The table below lists outward shift of the neighbours, maximum shift of a host atom and defect formation energy for 8 point defects in crystals that contain chlorine. All values are calculated, using PBE in VASP 6.6.1.

```
crystal   crystal structure                                               defect  mean outward shift of neighbours (Å)  max. shift of a host atom (Å)  defect formation energy (eV)
K3BrCl2               P-3m1                  Cl-on-Br antisite, cell of 36 atoms                                -0.069                           0.08                         -0.31
Li2BrCl                R-3m                  Cl-on-Br antisite, cell of 28 atoms                                -0.107                           0.11                         -0.46
AgCl              rock salt                         Ag vacancy, cell of 31 atoms                                 0.118                           0.12                         -0.55
Na3I2Cl               P-3m1  Na vacancy (next to 3 Cl and 3 I), cell of 23 atoms                                 0.078                           0.23                          3.36
CsK3Cl4               Pm-3m                          K vacancy, cell of 31 atoms                                 0.230                           0.24                          4.82
KNaCl2               P4/mmm                         Na vacancy, cell of 31 atoms                                 0.315                           0.36                          4.45
Cd2HgCl6                  –                  Cd vacancy, sheet, cell of 26 atoms                                 0.269                           0.77                          5.04
CsRbICl                P4mm                         Cl vacancy, cell of 31 atoms                                 0.235                           0.84                          4.14
```

Maximum shift of a host atom and outward shift of the neighbours tend to go together. Where the maximum shift of a host atom is larger, the outward shift of the neighbours is usually larger too. The Cl vacancy in CsRbICl and the Na vacancy in KNaCl2 go against this. The Cl vacancy in CsRbICl has the larger maximum shift of a host atom of the two (0.84 Å against 0.36 Å), but its outward shift of the neighbours is smaller: 0.235 Å against 0.315 Å. The maximum shift of a host atom ranges from 0.08 Å for the Cl-on-Br antisite in K3BrCl2 to 0.84 Å for the Cl vacancy in CsRbICl. These are neutral defects. Their energies count atoms as exchanged with the pure elements.